Data set: crystals that contain silicon and their formation energy and mean nearest-neighbour distance

Below are 13 crystals that contain silicon. Their formation energy and mean nearest-neighbour distance were computed at the r2SCAN level with the unnamed plane-wave code. Note on the mass column: it comes from the formula alone, not from the calculations.

\begin{tabular}{lrrrr}
\hline
crystal & structure & formation energy (eV/atom) & mean nearest-neighbour distance (Å) & mean atomic mass (u) \\
\hline
Ni4Si3Ge & R3 & -0.2765 & 2.352 & 48.96 \\
PdIr3Si2Ge2 & Pm & -0.5502 & 2.428 & 110.56 \\
Si3Sn & C2 & 0.2809 & 2.421 & 50.74 \\
Sr3CaSi8 & R32 & -0.4118 & 2.655 & 43.97 \\
Hf3CoNiSi3 & Cmc2\_1 & -0.8580 & 2.434 & 92.17 \\
ZrVSi2 & P4/mmm & -0.2101 & 2.568 & 49.58 \\
NbNiSi2Ge2 & C2 & 0.0753 & 2.609 & 58.84 \\
Si5Ge6Sn & P3m1 & 0.0673 & 2.420 & 57.91 \\
SrSi2 & P4\_332 & -0.4276 & 2.682 & 47.93 \\
Hf4Ti3IrSi8 & Pm & -0.7165 & 2.519 & 79.65 \\
YNbBe2Si2 & P-3m1 & -0.5894 & 2.375 & 42.67 \\
ZrTaW2Si8 & C222 & -0.3059 & 2.521 & 72.04 \\
Hf2TaSi2 & P4/mbm & -0.8378 & 2.569 & 118.82 \\
\hline
\end{tabular}

Plotting the mean nearest-neighbour distance against the formation energy would give a scattered picture. In this table the two show no clear connection. The largest mean nearest-neighbour distance in the table belongs to SrSi2, at 2.682 Å. The smallest belongs to Ni4Si3Ge, at 2.352 Å.

Not every crystal in this list may be possible to make. Calculations of this kind do not answer that question. Some exist only on paper.